Results for crystals that contain oxygen: mean nearest-neighbour distance and density

The table lists mean nearest-neighbour distance and density for 9 crystals that contain oxygen, calculated with PET-MAD-S 1.6 in UPET. The mean atomic mass is not a calculated result. It follows directly from the chemical formula.

| crystal | mean atomic mass (u) | mean nearest-neighbour distance (Å) | density (g/cm³) |
|---|---|---|---|
| K2GaBO4 (F-43m) | 27.8 | 1.925 | 3.45 |
| Mg5Zn3O8 (I4/mmm) | 27.9 | 2.107 | 4.89 |
| KNbO3 (cubic perovskite) | 36.0 | 2.167 | 4.66 |
| BaHfSi3O9 (P-6c2) | 38.9 | 1.732 | 4.55 |
| Li2HfO3 (C2/c) | 40.1 | 2.057 | 6.70 |
| HfGe3O8 (Cmmm) | 43.7 | 1.907 | 7.17 |
| ZrSO (P2_13) | 46.4 | 2.256 | 4.93 |
| ScIn3O6 (R3) | 48.5 | 2.105 | 6.46 |
| TaO2F (P4_2/mmc) | 58.0 | 1.949 | 6.43 |

Of all entries, HfGe3O8 has the highest density, 7.17 g/cm³, and K2GaBO4 the lowest, 3.45 g/cm³. In general, where the mean atomic mass is higher, the density is higher too.

The tendency does not hold for TaO2F compared with HfGe3O8. Although the mean atomic mass of TaO2F is higher (58.0 u against 43.7 u), its density, 6.43 g/cm³, is lower than the 7.17 g/cm³ of HfGe3O8. Density is mean atomic mass divided by volume per atom. For TaO2F the volume per atom is 15.0 Å³, for HfGe3O8 it is 10.1 Å³. The larger volume makes TaO2F the less dense of the two, even with its heavier atoms. BaHfSi3O9 and Mg5Zn3O8 also run counter to the tendency. Of the two, BaHfSi3O9 has the higher mean atomic mass (38.9 u versus 27.9 u), while its density is lower (4.55 g/cm³ versus 4.89 g/cm³). Although the atoms of BaHfSi3O9 are heavier on average than those of Mg5Zn3O8, BaHfSi3O9 has the lower density. Its atoms take up more room, 14.2 Å³ compared with 9.5 Å³, and this outweighs the higher mass.